The table gives maximum shift of a host atom and outward shift of the neighbours for 15 germanium vacancies, calculated with PET-OMAD-S in UPET.

<table>
<tr><th>crystal</th><th>crystal structure</th><th>defect</th><th>max. shift of a host atom (Å)</th><th>mean outward shift of neighbours (Å)</th></tr>
<tr><td>Nb3Ge</td><td>Pm-3n</td><td>Ge vacancy, cell of 31 atoms</td><td>0.0</td><td>0.00</td></tr>
<tr><td>TiSiGe</td><td>Fdd2</td><td>Ge vacancy, cell of 35 atoms</td><td>0.1</td><td>−0.03</td></tr>
<tr><td>LaCu2Ge2</td><td>I4/mmm</td><td>Ge vacancy, cell of 24 atoms</td><td>0.2</td><td>−0.11</td></tr>
<tr><td>Ge2SnS3</td><td>P3m1</td><td>Ge vacancy (site 2 of 2), cell of 23 atoms</td><td>0.2</td><td>0.12</td></tr>
<tr><td>W5Ge3</td><td>P6_3/mcm</td><td>Ge vacancy, cell of 31 atoms</td><td>0.3</td><td>−0.11</td></tr>
<tr><td>SiGe7</td><td>Cm</td><td>Ge vacancy (site 6 of 7), cell of 31 atoms</td><td>0.4</td><td>−0.29</td></tr>
<tr><td>SrGe2</td><td>CdI2 type</td><td>Ge vacancy, cell of 26 atoms</td><td>0.4</td><td>−0.40</td></tr>
<tr><td>SiGe</td><td>P-6m2</td><td>Ge vacancy (next to 4 Ge), cell of 31 atoms</td><td>0.5</td><td>−0.27</td></tr>
<tr><td>SiGe2Sn</td><td>R3m</td><td>Ge vacancy (next to 1 Si and 3 Sn), cell of 27 atoms</td><td>0.5</td><td>−0.44</td></tr>
<tr><td>SiGe2</td><td>F222</td><td>Ge vacancy (next to 4 Si), −1% biaxial strain in the (110) plane, cell of 29 atoms</td><td>0.5</td><td>−0.48</td></tr>
<tr><td>Si4Ge5Sn</td><td>I-4</td><td>Ge vacancy (next to 4 Si), cell of 39 atoms</td><td>0.5</td><td>−0.53</td></tr>
<tr><td>Ge</td><td>P6_3/mmc</td><td>Ge vacancy (site 1 of 2), cell of 71 atoms</td><td>0.6</td><td>−0.47</td></tr>
<tr><td>SiGe9</td><td>R3m</td><td>Ge vacancy (site 5 of 9), cell of 39 atoms</td><td>0.7</td><td>−0.39</td></tr>
<tr><td>Ge9Sn</td><td>R3m</td><td>Ge vacancy (site 4 of 9), cell of 29 atoms</td><td>0.8</td><td>−0.42</td></tr>
<tr><td>Si7Ge</td><td>R3</td><td>Ge vacancy, cell of 31 atoms</td><td>1.2</td><td>−0.47</td></tr>
</table>

At the top of the range in outward shift of the neighbours stands the Ge vacancy in Ge2SnS3, with 0.12 Å. At the bottom stands the Ge vacancy in Si4Ge5Sn, with −0.53 Å. Broadly, as the outward shift of the neighbours rises here, the maximum shift of a host atom falls. The Ge vacancy in Ge9Sn goes against this. Its outward shift of the neighbours is larger than that of the Ge vacancy in Si4Ge5Sn (−0.42 Å against −0.53 Å), yet its maximum shift of a host atom is larger (0.8 Å against 0.5 Å).